Notes on gap between filled and empty levels and maximum atomic spin moment in point defects in crystals that contain phosphorus

Calculated gap between filled and empty levels and maximum atomic spin moment for 6 point defects in crystals that contain phosphorus (r2SCAN, VASP). These calculations use geometries relaxed earlier with PBE.

```
crystal    crystal structure                             defect  gap between filled and empty levels (eV)  max. spin moment of an atom (μB)
Ca3PI3                 Pm-3m        I vacancy, cell of 27 atoms                                      0.83                               0.0
Cs2Na2PBr               P4mm                             25% Pb                                      0.57                               0.1
Al2AsP                 P-4m2       As vacancy, cell of 31 atoms                                      0.20                               0.0
MgSiP2                 I-42d        P vacancy, cell of 31 atoms                                      0.17                               0.1
Li3PO4                Pmn2_1         Si-doped, cell of 32 atoms                                      0.14                               0.2
Li5VP2O9              I4/mcm  Li interstitial, cell of 35 atoms                                      0.00                               2.3
```

Range of gap between filled and empty levels: from 0.00 eV for the Li interstitial in Li5VP2O9 up to 0.83 eV for the I vacancy in Ca3PI3. The maximum atomic spin moment broadly runs against the gap between filled and empty levels: a larger gap between filled and empty levels usually comes with a smaller maximum atomic spin moment. The trend fails for Cs2Na2PBr with 25% Pb and the As vacancy in Al2AsP. Although the gap between filled and empty levels of Cs2Na2PBr with 25% Pb is larger (0.57 eV, against 0.20 eV), its maximum atomic spin moment is larger, at 0.1 μB against 0.0 μB.